All values below are calculated results, not measurements: density, shear modulus, maximum zone-centre phonon frequency without LO shift and minimum optical phonon frequency of 9 crystals that contain lead, obtained with SevenNet-l3i5 using SevenNet.

| crystal | density (g/cm³) | shear modulus (GPa) | max. phonon at Γ, no LO shift (cm⁻¹) | min. optical phonon at Γ (cm⁻¹) |
|---|---|---|---|---|
| SnPbSeO2 (P4/mmm) | 7.7 | 39.49 | 495.6 | -157.1 |
| SnPb3Te3S (P4/mmm) | 7.3 | 20.43 | 152.2 | -82.3 |
| ZnHgPb6Te8 (P2/m) | 7.6 | 13.05 | 237.8 | -67.1 |
| KPbCl3 (cubic perovskite) | 3.2 | 8.48 | 126.9 | -50.8 |
| ZrNbPb2O6 (R3m) | 7.9 | 37.90 | 699.4 | -41.2 |
| ZrNb2Pb3O9 (Pm) | 8.0 | 49.22 | 610.1 | 11.8 |
| Mg3Pb3Se2S4 (Cm) | 5.7 | 24.31 | 246.2 | 31.1 |
| Sc2SnPbO6 (R-3) | 5.8 | 54.11 | 643.1 | 48.3 |
| Si4PbC5 (I-4) | 5.4 | 111.17 | 734.5 | 162.1 |

The shear modulus of Si4PbC5 is the highest in the set (111.17 GPa), and that of KPbCl3 is the lowest (8.48 GPa). There is a positive tendency between shear modulus and maximum zone-centre phonon frequency without LO shift. Where the shear modulus is higher, the maximum zone-centre phonon frequency without LO shift is mostly higher too. Compare ZrNb2Pb3O9 with ZrNbPb2O6: shear modulus 49.22 GPa against 37.90 GPa, so ZrNb2Pb3O9 has the higher shear modulus. Its maximum zone-centre phonon frequency without LO shift, 610.1 cm⁻¹, is still lower than the 699.4 cm⁻¹ of ZrNbPb2O6.

Negative entries in the phonon table are imaginary frequencies, printed with a minus sign by convention. They mean the structure is not stable in this form.